This table contains calculated band gap and electron affinity for 18 films that contain phosphorus. Method: LDA. Code: GPAW. All calculations use structures previously relaxed with r2SCAN.

| crystal | crystal structure | film | band gap (eV) | electron affinity (eV) |
|---|---|---|---|---|
| Ca2PI(11-20) | R-3m | 4.3 Å | 1.486 | 2.70 |
| AlPO4(110) | C222_1 | 10.2 Å | 5.160 | 3.18 |
| BPS4(100) | I-4 | 13.2 Å | 2.063 | 3.28 |
| Ga5As4P(100) | Imm2 | 4.0 Å | 1.615 | 3.90 |
| AlGaInP3(010) | Cm | 3.9 Å | 1.963 | 3.92 |
| AlP(11-20) | wurtzite | 3.9 Å | 2.151 | 3.98 |
| CaZn2P2(10-11) | P-3m1 | 12.3 Å | 0.894 | 4.09 |
| Cd2PCl(11-20) | P3m1 | 4.3 Å | 1.720 | 4.17 |
| Ga2InAsP2(010) | Cm | 8.0 Å | 1.164 | 4.24 |
| Ga4InP5(010) | Cm | 7.8 Å | 1.196 | 4.34 |
| GaBP2(11-20) | R3m | 3.5 Å | 1.476 | 4.37 |
| AlGa2AsP2(11-20) | P3m1 | 7.9 Å | 1.150 | 4.40 |
| Al3As2P(110) | – | 12 Å, P at the surface | 1.008 | 4.43 |
| Al2GaAsP2(010) | Imm2 | 7.8 Å | 1.154 | 4.47 |
| AlGa2P3(100) | C2 | 17.3 Å | 1.063 | 4.53 |
| OsP2(010) | Pnnm | 11.8 Å | 0.529 | 5.05 |
| Al2GaAs2P(010) | Imm2 | 5.9 Å | 0.495 | 5.07 |
| Al3Ga2P5(010) | Cm | 5.8 Å | 0.438 | 5.29 |

A larger electron affinity mostly goes with a smaller band gap in these crystals. Counter to this, AlP(11-20) combines a larger electron affinity than Ca2PI(11-20) (3.98 eV against 2.70 eV) with a larger band gap (2.151 eV against 1.486 eV).